## Band gap and formation energy across a set of crystals of space group Pm that contain sulfur

We calculated the band gap and formation energy of 15 crystals of space group Pm that contain sulfur with rev-vdW-DF2, running the calculations in Quantum ESPRESSO 7.5. The table gathers the results. Unlike the other values, the mean atomic mass is simply worked out from the formula of each crystal.

```
crystal,band gap (eV),mean atomic mass (u),formation energy (eV/atom)
Pb8Te3Se4S,0.32,149,-0.4930
Pb8Te2Se5S,0.27,146,-0.5151
Pb8TeSe5S2,0.28,140,-0.5718
Re4Te5SeS2,0.00,127,-0.0518
Re2W2Te5S3,0.00,123,-0.1639
WMoTe3S,0.48,116,-0.3095
HfPtSe3S,0.22,107,-0.8812
HfPtSe2S2,0.50,99,-0.9215
ZrPtSe3S,0.15,93,-0.8861
WMo3Te4S4,0.53,93,-0.5682
W3MoSe3S5,0.90,87,-0.8350
ReMo3Te3S5,0.00,85,-0.5293
Ge5Sn3Se4S4,0.77,73,-0.3934
Ge8TeSe4S3,0.72,70,-0.2715
MoSn3S8,0.00,59,-0.5187
```

A mean band gap of 0.00 eV for the 3 crystals that contain rhenium stands against 0.43 eV for all the others. The band gap and the mean atomic mass do not follow each other in any clear way across these crystals.